Crystals of space group R-3m: mean nearest-neighbour distance and density

Here are calculated mean nearest-neighbour distance and density for 12 crystals of space group R-3m. The calculations were done with PET-MAD-S 1.6 in UPET.

```
crystal     mean nearest-neighbour distance (Å)  density (g/cm³)
TaW                                       2.779           17.380
ThPb                                      3.458           11.933
Hf2GaC                                    2.431           11.237
CdPbSe2                                   2.916            7.608
SrAg4As2                                  2.775            7.519
BaSrZrHfO6                                2.250            6.809
Ge2Sn3                                    2.648            5.486
Y2Al5N7                                   2.125            4.862
MgSn2P2                                   2.684            4.765
Rb2CdSe2O6                                1.988            4.741
RbTe2Se6                                  2.730            4.307
NaBrF2                                    2.022            3.204
```

- The highest density in the table belongs to TaW (17.380 g/cm³), the lowest to NaBrF2 (3.204 g/cm³).
- Sorting by density puts the crystals roughly, but not exactly, in order of rising mean nearest-neighbour distance.
- BaSrZrHfO6 does not fit the trend. Compared with RbTe2Se6, its density is higher (6.809 g/cm³ against 4.307 g/cm³), while its mean nearest-neighbour distance is smaller (2.250 Å against 2.730 Å).
- Hf2GaC and SrAg4As2 likewise do not fit. Of the two, Hf2GaC has the higher density, 11.237 g/cm³ as opposed to 7.519 g/cm³, yet I get a mean nearest-neighbour distance of 2.431 Å for Hf2GaC, which is smaller than the 2.775 Å of SrAg4As2.
- With almost equal densities, 4.765 g/cm³ for MgSn2P2 and 4.741 g/cm³ for Rb2CdSe2O6, the two still differ clearly in mean nearest-neighbour distance: 2.684 Å against 1.988 Å.